**Table of maximum gap near the Fermi level and distance to the site's neighbours for iodine-doped crystals**

For 16 iodine-doped crystals, the maximum gap near the Fermi level and distance to the site's neighbours were calculated with PBE+D3(BJ) using VASP 6.6.1. The values are given below.

\begin{tabular}{lrrrr}
\hline
crystal & crystal structure & defect & max. gap near the Fermi level (eV) & mean distance to neighbours (Å) \\
\hline
ZrSe2 & CdI2 type & I-doped, cell of 27 atoms & 0.209 & 2.968 \\
Bi2Te3 & R-3m & I-doped, cell of 35 atoms & 0.280 & 3.243 \\
W3MoSe8 & P-6m2 & I-doped, cell of 36 atoms & 0.324 & 2.761 \\
WMo3S8 & Pmm2 & I-doped, cell of 24 atoms & 0.437 & 2.781 \\
GaIn3Se3S & P3m1 & I-doped, cell of 32 atoms & 0.465 & 2.961 \\
HfSeS & P2/m & I-doped, cell of 24 atoms & 0.475 & 2.947 \\
MoSe2 & P6\_3/mmc & I-doped, cell of 24 atoms & 0.479 & 2.753 \\
W2TeSe3 & P3m1 & I-doped, cell of 24 atoms & 0.554 & 2.757 \\
GaIn3Se2S2 & P3m1 & I-doped, cell of 32 atoms & 0.565 & 2.817 \\
W2SeS3 & Pmn2\_1 & I-doped, cell of 24 atoms & 0.596 & 2.778 \\
Sn4Se3S5 & Pm & I-doped, cell of 24 atoms & 0.605 & 3.034 \\
Sn2SeS3 & Pmc2\_1 & I-doped, cell of 24 atoms & 0.657 & 3.020 \\
GaInSeS & R3m & I-doped, cell of 28 atoms & 0.689 & 2.825 \\
ScAsTeSe2 & R3m & I-doped, cell of 35 atoms & 0.746 & 2.946 \\
Sb2Se3 & Pnma & I-doped, cell of 40 atoms & 0.802 & 3.054 \\
BiSBr & Pnma & I-doped, cell of 24 atoms & 1.764 & 3.094 \\
\hline
\end{tabular}

No clear relation between maximum gap near the Fermi level and distance to the site's neighbours is seen in this table. In terms of maximum gap near the Fermi level, I-doped BiSBr comes out on top with 1.764 eV, and I-doped ZrSe2 at the bottom with 0.209 eV.